Exercise: comparing electron affinity, band gap and ionisation energy across films with (010) faces

We start from a table of 12 films with (010) faces. For each one it gives the electron affinity, band gap and ionisation energy, as calculated with r2SCAN in GPAW 26.7.0.

| crystal | crystal structure | film | electron affinity (eV) | band gap (eV) | ionisation energy (eV) |
|---|---|---|---|---|---|
| TiGeO4(010) | Cmmm | 6.5 Å | 5.993 | 2.22 | 8.2 |
| CaCl2(010) | Pnnm | 9.6 Å | 2.205 | 5.92 | 8.1 |
| ZrHfO4(010) | Pmmn | 7.1 Å | 2.086 | 4.05 | 6.1 |
| CaH2(010) | Pnma | 3.6 Å | 1.646 | 4.09 | 5.7 |
| In3AsP2(010) | Imm2 | 12.6 Å | 4.119 | 1.14 | 5.3 |
| HgP4(010) | P2_1/c | 10.4 Å | 4.410 | 0.70 | 5.1 |
| In3SbAsP(010) | Cm | 6.6 Å | 4.424 | 0.68 | 5.1 |
| Ge2TeSe(010) | Cm | 12.1 Å | 4.162 | 0.85 | 5.0 |
| Tl3AsSe2S(010) | Cm | 9.6 Å | 3.259 | 1.60 | 4.9 |
| SiGe(010) | Cm | 7.9 Å, H-capped | 3.321 | 1.38 | 4.7 |
| Si3Ge(010) | Pmc2_1 | 13.4 Å, H-capped | 3.636 | 0.89 | 4.5 |
| BaSnS2(010) | P2_1/c | 18.1 Å | 1.846 | 2.17 | 4.0 |

In this set, no crystal has a band gap above that of CaCl2(010) (5.92 eV), and none has one below that of In3SbAsP(010) (0.68 eV). Here the electron affinity and the band gap tend to move in opposite directions. Not every pair follows this. Although TiGeO4(010) has a larger electron affinity than Si3Ge(010) (5.993 eV against 3.636 eV), its band gap is larger (2.22 eV against 0.89 eV). A mean band gap of 0.84 eV is found for the 3 crystals that contain phosphorus, and one of 2.57 eV for the rest.